## Densities of states near the Fermi level of crystals that contain indium

The 13 crystals that contain indium in the table are listed with their densities of states near the Fermi level. These were obtained from calculations with PBEsol in Elk 10.4.9. The geometries come from an earlier relaxation with r2SCAN. The mean atomic mass is not a calculated result. It follows from the formula.

```
crystal         structure  DOS within 0.2 eV of the Fermi level (states/eV per atom)  mean atomic mass (u)
InN             rock salt                                                      0.029                  64.4
InAg                 C2/m                                                      0.323                 111.3
InBSbP               P3m1                                                      0.332                  69.6
In2Cu        antifluorite                                                      0.344                  97.7
In2Au        antifluorite                                                      0.350                 142.2
In2Pd              P4/mmm                                                      0.380                 112.0
InAgSn                R3m                                                      0.439                 113.8
In5Ni2Ag2Bi          P3m1                                                      0.477                 111.6
In2Rh        antifluorite                                                      0.522                 110.8
LaIn            CsCl type                                                      0.596                 126.9
Zr2InSi          P6_3/mmc                                                      0.612                  81.3
La2InRh2           P4/mbm                                                      0.618                 119.7
Sc3InB              Pm-3m                                                      1.073                  52.1
```

No clear connection between the mean atomic mass and the density of states near the Fermi level can be seen here. The highest density of states near the Fermi level belongs to Sc3InB (1.073 states/eV per atom), the lowest density of states near the Fermi level to InN (0.029 states/eV per atom).